# Calculated maximum atomic spin moment and maximum gap near the Fermi level of point defects in crystals that contain phosphorus

What follows are 12 point defects in crystals that contain phosphorus with their maximum atomic spin moment and maximum gap near the Fermi level. Every value comes from our own HSE06@PBE calculations in GPAW. Keep in mind that the geometries were taken from an r2SCAN relaxation done beforehand.

```
crystal	crystal structure	defect	max. spin moment of an atom (μB)	max. gap near the Fermi level (eV)
NaPSe2	C2/m	P-on-Se antisite (4-fold site), cell of 32 atoms	0.12	0.8
Al4PN3	Pm	Si-doped, cell of 32 atoms	0.18	0.8
Al4AsP3	Amm2	P vacancy (site 2 of 2), cell of 31 atoms	0.07	1.2
Y2PF3	Cmmm	C-doped, cell of 24 atoms	0.22	1.8
BPS4	I-4	Ge-doped, cell of 30 atoms	0.14	2.1
AlPS4	I-4	Al-on-P antisite, cell of 30 atoms	0.22	2.6
BPO4	I-4	P interstitial, cell of 31 atoms	0.31	2.6
Na2PHO4	P2_1	N-doped, cell of 32 atoms	0.27	2.8
B6PN5	R3	O-doped, cell of 48 atoms	0.16	3.0
YPO4	I4_1/amd	P vacancy, cell of 35 atoms	0.81	3.2
Li2PNO2	Cmc2_1	25% C	0.23	4.0
Li3PO4	Pmn2_1	N-doped, cell of 32 atoms	0.27	4.1
```

If you sort by maximum atomic spin moment, you will see the maximum gap near the Fermi level climb along with it for most of the crystals, though not for every one. An exception to watch for is the P interstitial in BPO4. Its maximum atomic spin moment of 0.31 μB is above the 0.23 μB of Li2PNO2 with 25% C, and still its maximum gap near the Fermi level (2.6 eV) is smaller than that of Li2PNO2 with 25% C (4.0 eV).

The largest maximum atomic spin moment belongs to the P vacancy in YPO4, with 0.81 μB, and the smallest maximum atomic spin moment to the P vacancy in Al4AsP3, with 0.07 μB. The 5 crystals that contain oxygen have a mean maximum atomic spin moment of 0.38 μB. The others average 0.16 μB.